For 8 films with (11-20) faces, we calculated the ionisation energy, band gap and electron affinity with r2SCAN, using the unnamed code, and collect the results here. All crystal structures used here come from an earlier relaxation with PBE.

```
crystal	crystal structure	film	ionisation energy (eV)	band gap (eV)	electron affinity (eV)
Cs4PBr(11-20)	R-3m	15.6 Å	1.778	0.2	1.59
Ge3Sn(11-20)	R3m	12.7 Å, H-capped	4.513	0.5	4.05
Sn4PbTe2S3(11-20)	R3m	6.5 Å	4.479	0.6	3.88
NaFeO2(11-20)	R-3m	9.2 Å	3.606	0.6	2.98
GaInAs2(11-20)	R3m	6.3 Å	5.197	0.7	4.53
Ge2Sn(11-20)	P-3m1	8.6 Å, H-capped	4.636	0.8	3.81
In2SbP(11-20)	P3m1	8.9 Å	5.159	1.3	3.90
CdHgTeSe(11-20)	P3m1	9.1 Å	5.630	1.4	4.20
```

- Of all entries, GaInAs2(11-20) has the largest electron affinity, at 4.53 eV, and Cs4PBr(11-20) the smallest, at 1.59 eV.
- Crystals with a higher ionisation energy tend to have a larger electron affinity as well.
- Compare Ge2Sn(11-20) and Ge3Sn(11-20): Ge2Sn(11-20) has the higher ionisation energy, 4.636 eV against 4.513 eV, yet its electron affinity of 3.81 eV is smaller than the 4.05 eV found for Ge3Sn(11-20).